Crystals that contain lutetium: formation energy and mean nearest-neighbour distance

The table below lists the formation energy and mean nearest-neighbour distance of 9 crystals that contain lutetium, calculated with SevenNet-l3i5 in SevenNet 0.13.0.

| crystal | formation energy (eV/atom) | mean nearest-neighbour distance (Å) |
|---|---|---|
| La2LuScO6 (Cm) | −3.48 | 2.18 |
| Lu6AlGaO12 (R-3) | −3.38 | 2.05 |
| LuYSi2O7 (C2) | −3.25 | 1.75 |
| Lu2YScO6 (P4/mmm) | −2.66 | 2.26 |
| KLuSn2O6 (Amm2) | −2.03 | 2.14 |
| CsLuSeS (P2/m) | −1.75 | 2.96 |
| Lu2BiN (P4/nmm) | −1.30 | 2.45 |
| LuTe2 (P4/nmm) | −1.03 | 3.12 |
| LuNi2 (cubic Laves) | −0.53 | 2.64 |

The formation energy ranges from −3.48 eV/atom for La2LuScO6 to −0.53 eV/atom for LuNi2. The data suggest that formation energy and mean nearest-neighbour distance are linked, in the sense that a larger mean nearest-neighbour distance is mostly found together with a higher formation energy. The trend does not hold for all pairs. The formation energy of LuYSi2O7 is higher than that of La2LuScO6 (−3.25 eV/atom against −3.48 eV/atom), but its mean nearest-neighbour distance is smaller (1.75 Å against 2.18 Å).